## Calculated surface energy and mean nearest-neighbour distance of films that contain silicon

The table below lists the calculated surface energy and mean nearest-neighbour distance of 9 films that contain silicon, obtained with PBE in the unnamed code.

<table>
<tr><th>crystal</th><th>crystal structure</th><th>film</th><th>surface energy (J/m²)</th><th>mean nearest-neighbour distance (Å)</th></tr>
<tr><td>VCoSi(110)</td><td>half-Heusler</td><td>9.6 Å</td><td>2.69</td><td>2.285</td></tr>
<tr><td>Ti3Co2NiSi3(110)</td><td>Amm2</td><td>5.2 Å</td><td>2.54</td><td>2.316</td></tr>
<tr><td>Zr3VRu3Si2(10-10)</td><td>P-62m</td><td>17.2 Å</td><td>2.54</td><td>2.595</td></tr>
<tr><td>HfTiSi2(010)</td><td>Pmc2_1</td><td>5.1 Å</td><td>2.32</td><td>2.518</td></tr>
<tr><td>TiPtSi(010)</td><td>Pnma</td><td>9.5 Å</td><td>2.24</td><td>2.470</td></tr>
<tr><td>HfTiSi4(110)</td><td>F222</td><td>4.3 Å</td><td>1.85</td><td>2.473</td></tr>
<tr><td>Ru2SiGe(100)</td><td>P2_1</td><td>19.2 Å</td><td>1.77</td><td>2.435</td></tr>
<tr><td>ZrWSi2Ge2(010)</td><td>Amm2</td><td>7.1 Å</td><td>1.48</td><td>2.609</td></tr>
<tr><td>Si2GeC(100)</td><td>Pmn2_1</td><td>10.0 Å</td><td>0.45</td><td>2.006</td></tr>
</table>

We find no consistent pattern linking the mean nearest-neighbour distance to the surface energy in this table.